# The volume per atom and density of crystals that contain arsenic from calculation

For 12 crystals that contain arsenic, the volume per atom and density were computed with tblite using GFN1-xTB. The values are collected in the table below. The column for mean atomic mass stands apart from the others, being derived from the formula rather than calculated.

```
crystal	structure	mean atomic mass (u)	volume per atom (Å³)	density (g/cm³)
Al3BAs4	P-43m	48.93	19.332	4.20
Al2GaAsP2	Imm2	43.43	21.846	3.30
AlInAsP	R3m	61.92	23.670	4.34
AlB4As2P3	R3m	31.30	14.140	3.68
Al3Ga2InAs6	P3m1	65.40	22.941	4.73
Al5SbAs2P2	I-4m2	46.85	22.082	3.52
Ga4AsP3	P-4m2	55.84	22.869	4.05
Al5GaAs3P3	Pmm2	43.53	21.662	3.34
Al5Ga3As8	Cm	58.97	22.525	4.35
GaAlAs2	F-43m	61.64	22.814	4.49
Ga5As3P2	I-4m2	63.53	23.361	4.52
Al4InAs3P2	R3m	50.95	22.355	3.78
```

The table shows a general tendency for the mean atomic mass to rise with the volume per atom, even if individual crystals depart from it. A comparison of Al2GaAsP2 with Al3BAs4 runs the other way. With 21.846 Å³ against 19.332 Å³, the volume per atom of Al2GaAsP2 is larger, while its mean atomic mass, 43.43 u against 48.93 u, is lower. A further exception is provided by AlInAsP and Al3Ga2InAs6. Although AlInAsP has the larger volume per atom (23.670 Å³ against 22.941 Å³), its mean atomic mass is lower than that of Al3Ga2InAs6 (61.92 u against 65.40 u). Taken together, the 7 crystals that contain gallium reach a mean volume per atom of 22.574 Å³. For the remaining crystals the mean is 20.316 Å³.